# Calculated outward shift of the neighbours, defect formation energy and gap between filled and empty levels across point defects in crystals that contain scandium

The table below lists the outward shift of the neighbours, defect formation energy and gap between filled and empty levels of 8 point defects in crystals that contain scandium, all calculated with PBEsol in the unnamed plane-wave code.

| crystal | crystal structure | defect | mean outward shift of neighbours (Å) | defect formation energy (eV) | gap between filled and empty levels (eV) |
|---|---|---|---|---|---|
| Sc3GaN4 | P4/mmm | N vacancy (next to 4 Ga and 2 Sc), cell of 31 atoms | 0.037 | 1.88 | 0.0 |
| Sc4InN5 | R-3m | N vacancy (site 2 of 3), cell of 29 atoms | 0.047 | 1.79 | 0.0 |
| ScAl3Ga2N6 | Cm | Al vacancy (site 1 of 3), cell of 35 atoms | 0.211 | 9.53 | 0.3 |
| ScFeBi2O6 | R3 | Fe-on-Bi antisite (site 2 of 2), cell of 30 atoms | -0.194 | 1.67 | 0.4 |
| YScInN3 | P3m1 | Sc-on-In antisite, cell of 24 atoms | -0.047 | -4.18 | 0.9 |
| YScSiO5 | C2 | O vacancy (site 9 of 10), cell of 31 atoms | -0.214 | 5.77 | 2.6 |
| LuScSi2O7 | C2 | O vacancy (site 2 of 4), cell of 32 atoms | -0.196 | 6.05 | 2.9 |
| YScSi2O7 | C2/m | O vacancy (site 5 of 5), cell of 43 atoms | -0.232 | 5.84 | 3.0 |

A larger gap between filled and empty levels mostly comes with a smaller outward shift of the neighbours in this table, though not in every case. Exceptions exist. Take the Al vacancy in ScAl3Ga2N6: its gap between filled and empty levels, 0.3 eV, is larger than that of the N vacancy in Sc3GaN4, 0.0 eV. Yet its outward shift of the neighbours, 0.211 Å, is larger than that of the N vacancy in Sc3GaN4, 0.037 Å. The largest outward shift of the neighbours in the table belongs to the Al vacancy in ScAl3Ga2N6 (0.211 Å). The smallest outward shift of the neighbours belongs to the O vacancy in YScSi2O7 (-0.232 Å). For the defects, charge is zero, and energies are for exchanging atoms with the pure elements.